The following table covers 13 crystals of space group I-42d. The lattice parameter a and c-axis lattice thermal conductivity at 300 K given there were calculated in UPET with PET-OMat-S.

| crystal | a (Å) | c-axis lattice thermal conductivity at 300 K (W/(m K)) |
|---|---|---|
| InCuSe2 | 5.8637 | 5.4 |
| MgHgSe2 | 6.1095 | 1.0 |
| Cd2SeS | 6.0743 | 10.6 |
| CdGeP2 | 5.8090 | 12.0 |
| Al2CO | 4.4515 | 33.7 |
| GaAlN2 | 4.4726 | 83.9 |
| InBN2 | 4.5373 | 15.7 |
| GaAlP2 | 5.5051 | 36.8 |
| MgHgS2 | 5.8246 | 1.2 |
| GaAlAs2 | 5.7404 | 29.6 |
| ScInN2 | 4.9657 | 34.6 |
| ZnGeN2 | 4.6024 | 50.3 |
| CdPbP2 | 6.0674 | 13.4 |

The lattice parameter a and the c-axis lattice thermal conductivity at 300 K tend to move in opposite directions: crystals with a larger lattice parameter a mostly show a lower c-axis lattice thermal conductivity at 300 K. For GaAlP2 and InBN2 the tendency is reversed. The lattice parameter a is 5.5051 Å for GaAlP2 and 4.5373 Å for InBN2, while the c-axis lattice thermal conductivity at 300 K is 36.8 W/(m K) and 15.7 W/(m K), so that the c-axis lattice thermal conductivity at 300 K of GaAlP2 is higher despite its larger lattice parameter a.